## Formation energy, mean nearest-neighbour distance and density of states near the Fermi level across crystals of four elements

The numbers in this table are calculated, not measured: formation energy, mean nearest-neighbour distance and density of states near the Fermi level for 12 crystals of four elements, from r2SCAN runs in VASP 6.6.1.

| crystal | structure | formation energy (eV/atom) | mean nearest-neighbour distance (Å) | DOS within 0.2 eV of the Fermi level (states/eV per atom) |
|---|---|---|---|---|
| Ta3V3C2N | P3 | −0.743 | 2.065 | 0.410 |
| Sr2CrPbO6 | Fm-3m | −2.214 | 2.119 | 0.485 |
| NaSrTa2O6 | Cmmm | −3.066 | 2.134 | 0.176 |
| Ta2Si3Ge3C2 | R3m | 0.417 | 2.141 | 0.519 |
| Nb3GeSnC3 | Pmm2 | 0.328 | 2.151 | 0.371 |
| ZrNbMo2N4 | P4/mmm | −0.866 | 2.181 | 0.633 |
| CoNiSiGe | Pm | −0.311 | 2.283 | 0.304 |
| CoNi2Pt3Si3 | I-4m2 | −0.145 | 2.395 | 0.677 |
| MgCoPI | Pmm2 | −0.356 | 2.431 | 0.266 |
| BaZrNi2Sb2 | R3m | −0.753 | 2.642 | 0.297 |
| HfTlIrRu | F-43m | −0.365 | 2.808 | 0.150 |
| Y4InAgHg2 | R-3m | −0.548 | 3.148 | 0.730 |

The formation energy runs from −3.066 eV/atom for NaSrTa2O6 up to 0.417 eV/atom for Ta2Si3Ge3C2. In this table, mean nearest-neighbour distance and formation energy don't show any clear relation. A close match in mean nearest-neighbour distance doesn't mean a close formation energy. Compare Sr2CrPbO6 (2.119 Å, −2.214 eV/atom) with Ta2Si3Ge3C2 (2.141 Å, 0.417 eV/atom).